Here 9 crystals that contain tin are listed with volume per atom, density and band gap. These values were calculated in VASP with PBE+D3. The mean atomic mass is not a calculated result. It follows from the formula.

| crystal | mean atomic mass (u) | volume per atom (Å³) | density (g/cm³) | band gap (eV) |
|---|---|---|---|---|
| CaSn3 (Cu3Au type) | 99.05 | 26.35 | 6.241 | 0.0 |
| SiSn3 (P3m1) | 96.05 | 31.88 | 5.003 | 0.0 |
| Rb2Sn2H5Br (P4/mmm) | 49.33 | 22.04 | 3.717 | 0.0 |
| GeSn (Pmma) | 95.67 | 29.83 | 5.325 | 0.0 |
| Li2AgSn2 (I4_1/amd) | 71.83 | 20.73 | 5.755 | 0.0 |
| Sr6SnPbO2 (P4/mmm) | 88.36 | 27.19 | 5.396 | 0.0 |
| BaSnO3 (cubic perovskite) | 60.81 | 14.37 | 7.025 | 0.6 |
| SnO2 (I4_1/amd) | 50.24 | 14.04 | 5.941 | 1.4 |
| SnO2 (P3_121) | 50.24 | 17.04 | 4.896 | 1.7 |

- Of the crystals in the table, SiSn3 has the largest volume per atom, at 31.88 Å³. The smallest volume per atom belongs to SnO2 (I4_1/amd), at 14.04 Å³.
- A larger band gap mostly goes with a smaller volume per atom. This is a tendency, not a strict rule.
- The tendency fails for SnO2 (P3_121) and BaSnO3. The band gap is 1.7 eV for SnO2 (P3_121) and 0.6 eV for BaSnO3. The volume per atom is 17.04 Å³ for SnO2 (P3_121) and 14.37 Å³ for BaSnO3, so that of SnO2 (P3_121) is larger.
- The mean volume per atom is 18.16 Å³ for crystals that contain oxygen. There are 4 of them. The remaining crystals average 26.17 Å³.